Using PBEsol+D3(BJ) as implemented in GPAW, we computed the band gap, density and mean nearest-neighbour distance of 18 crystals of space group P-4m2, and the table shows them side by side. The mean atomic mass column is read off the formula, not computed in the runs.

```json
[
  {"crystal": "GeSiC2", "band gap (eV)": 1.36, "mean atomic mass (u)": 31.18, "density (g/cm³)": 4.71, "mean nearest-neighbour distance (Å)": 1.91},
  {"crystal": "Li2Zn2SbP", "band gap (eV)": 0.28, "mean atomic mass (u)": 49.56, "density (g/cm³)": 4.80, "mean nearest-neighbour distance (Å)": 2.51},
  {"crystal": "AlGa2InP4", "band gap (eV)": 1.33, "mean atomic mass (u)": 50.64, "density (g/cm³)": 3.97, "mean nearest-neighbour distance (Å)": 2.38},
  {"crystal": "AlGa2SbP4", "band gap (eV)": 0.00, "mean atomic mass (u)": 51.51, "density (g/cm³)": 3.89, "mean nearest-neighbour distance (Å)": 2.39},
  {"crystal": "Al2SbP", "band gap (eV)": 0.51, "mean atomic mass (u)": 51.67, "density (g/cm³)": 3.60, "mean nearest-neighbour distance (Å)": 2.45},
  {"crystal": "Zn2SeS", "band gap (eV)": 1.67, "mean atomic mass (u)": 60.45, "density (g/cm³)": 4.99, "mean nearest-neighbour distance (Å)": 2.33},
  {"crystal": "RbCaInP2", "band gap (eV)": 0.93, "mean atomic mass (u)": 60.46, "density (g/cm³)": 3.17, "mean nearest-neighbour distance (Å)": 2.82},
  {"crystal": "Mg2TeSe", "band gap (eV)": 1.96, "mean atomic mass (u)": 63.80, "density (g/cm³)": 3.71, "mean nearest-neighbour distance (Å)": 2.61},
  {"crystal": "MgHgS2", "band gap (eV)": 1.19, "mean atomic mass (u)": 72.25, "density (g/cm³)": 5.15, "mean nearest-neighbour distance (Å)": 2.45},
  {"crystal": "Cd2SeS", "band gap (eV)": 0.74, "mean atomic mass (u)": 83.96, "density (g/cm³)": 5.47, "mean nearest-neighbour distance (Å)": 2.53},
  {"crystal": "Zn2TeSe", "band gap (eV)": 1.02, "mean atomic mass (u)": 84.33, "density (g/cm³)": 5.79, "mean nearest-neighbour distance (Å)": 2.48},
  {"crystal": "GaAlSb2", "band gap (eV)": 0.51, "mean atomic mass (u)": 85.06, "density (g/cm³)": 5.06, "mean nearest-neighbour distance (Å)": 2.63},
  {"crystal": "InAlSb2", "band gap (eV)": 0.75, "mean atomic mass (u)": 96.33, "density (g/cm³)": 5.23, "mean nearest-neighbour distance (Å)": 2.68},
  {"crystal": "MgCdTe2", "band gap (eV)": 1.58, "mean atomic mass (u)": 97.98, "density (g/cm³)": 5.03, "mean nearest-neighbour distance (Å)": 2.75},
  {"crystal": "In2SbAs", "band gap (eV)": 0.00, "mean atomic mass (u)": 106.58, "density (g/cm³)": 5.88, "mean nearest-neighbour distance (Å)": 2.67},
  {"crystal": "GaInSb2", "band gap (eV)": 0.00, "mean atomic mass (u)": 107.02, "density (g/cm³)": 5.86, "mean nearest-neighbour distance (Å)": 2.67},
  {"crystal": "Hg2SeS", "band gap (eV)": 0.00, "mean atomic mass (u)": 128.05, "density (g/cm³)": 8.03, "mean nearest-neighbour distance (Å)": 2.56},
  {"crystal": "InAuSb2", "band gap (eV)": 0.00, "mean atomic mass (u)": 138.83, "density (g/cm³)": 7.62, "mean nearest-neighbour distance (Å)": 2.66}
]
```

Sorting the table by density reveals a broad trend: crystals with a higher density mostly have a higher mean atomic mass too. GeSiC2 and RbCaInP2 do not fit the pattern. The density of GeSiC2, 4.71 g/cm³, is higher than that of RbCaInP2, 3.17 g/cm³, but its mean atomic mass is lower: 31.18 u versus 60.46 u. Although its atoms are heavier, RbCaInP2 is less dense than GeSiC2. Its volume per atom of 31.623 Å³, against 11.002 Å³ for GeSiC2, accounts for this fully, since density is mean atomic mass over volume per atom. A mean density of 3.89 g/cm³ for the 5 crystals that contain phosphorus stands against 5.58 g/cm³ for all the others.